**Crystals that contain sulfur: densities of states near the Fermi level**

For 11 crystals that contain sulfur, densities of states near the Fermi level were calculated with revPBE, using GPAW. The results are collected below. The geometries come from a prior relaxation with PBE+D3(BJ). The mean atomic mass needs no calculation, since it follows from each formula.

```
crystal           mean atomic mass (u)  DOS within 0.2 eV of the Fermi level (states/eV per atom)
TaWS4 (P-6m2)                    82.17                                                      0.386
TaMoS4 (P-6m2)                   67.52                                                      0.388
TaWSe3S (P3m1)                  105.63                                                      0.441
ReWSeS3 (P3m1)                   90.87                                                      0.465
TaS2 (CdI2 type)                 81.69                                                      0.469
TiTaS4 (P-6m2)                   59.51                                                      0.483
TaReS4 (P-6m2)                   82.57                                                      0.723
TaS2 (R3m)                       81.69                                                      0.730
VReSe2S2 (P-6m2)                 76.54                                                      0.737
NbS2 (R3m)                       52.34                                                      0.862
TaTeS (R3m)                     113.54                                                      0.967
```

Across these crystals, the mean atomic mass varies without a clear dependence on the density of states near the Fermi level. A mean density of states near the Fermi level of 0.431 states/eV per atom holds for the 3 crystals that contain tungsten. The rest average 0.670 states/eV per atom.